# Table: band gap and lattice parameter a for crystals of space group P-4m2

I calculated the band gap and lattice parameter a of 8 crystals of space group P-4m2 with revPBE in GPAW 26.7.0. The results are in the table. The mean atomic mass in the table is not a calculated result. It follows from the formula.

| crystal | band gap (eV) | a (Å) | mean atomic mass (u) |
|---|---|---|---|
| ZrHfO4 | 4.3 | 3.6268 | 56 |
| AlBAs2 | 0.6 | 3.7052 | 47 |
| GaBAs2 | 0.5 | 3.7184 | 58 |
| InBAs2 | 0.0 | 3.8050 | 69 |
| Si11Ge | 0.6 | 3.9056 | 32 |
| Al2AsP | 1.4 | 3.9950 | 40 |
| InCuTe2 | 0.0 | 4.5006 | 108 |
| AlBiSb2 | 0.0 | 4.6245 | 120 |

With one element replaced by the next down its group, the band gap falls throughout: AlBAs2 0.6 eV, GaBAs2 0.5 eV, InBAs2 0.0 eV. The mean atomic mass and the band gap mostly run opposite: where the mean atomic mass is higher, the band gap tends to be smaller. Compare ZrHfO4 with Si11Ge: mean atomic mass 56 u against 32 u, band gap 4.3 eV against 0.6 eV. The mean atomic mass of ZrHfO4 is higher, and still its band gap is larger.